Mean nearest-neighbour distance and work function of films with (110) faces

Here you will find 14 films with (110) faces, each with its mean nearest-neighbour distance and work function as calculated in GPAW at the PBEsol level.

```
crystal          crystal structure                     film  mean nearest-neighbour distance (Å)  work function (eV)
ZrTiN2(110)                 P4/mmm                    4.4 Å                                2.102                 2.6
NaScCdHg(110)                 P4mm                    4.9 Å                                2.925                 3.1
Li3Ag(110)                   Fm-3m                    4.5 Å                                2.730                 3.1
BaGe2(110)                I4_1/amd                   10.0 Å                                2.754                 3.2
Li3Cd(110)                   Fm-3m                   13.9 Å                                2.795                 3.3
TiGa(110)                   P4/mmm                   21.6 Å                                2.768                 4.1
Na3Li2Bi5(110)                   –  12 Å, Li at the surface                                3.243                 4.1
HfCu(110)                CsCl type                    6.8 Å                                2.718                 4.1
Hf4CdAu(110)                     –   9 Å, Cd at the surface                                2.870                 4.4
InTe(110)                rock salt                    8.7 Å                                2.973                 4.5
HfTiSi2Ge2(110)               F222                    6.5 Å                                2.502                 4.6
Mo(110)                        bcc                    8.9 Å                                2.636                 4.7
Pd(110)                        fcc                    8.2 Å                                2.675                 4.9
W(110)                         bcc                    6.7 Å                                2.674                 4.9
```

No clear link between the work function and the mean nearest-neighbour distance shows up in these results.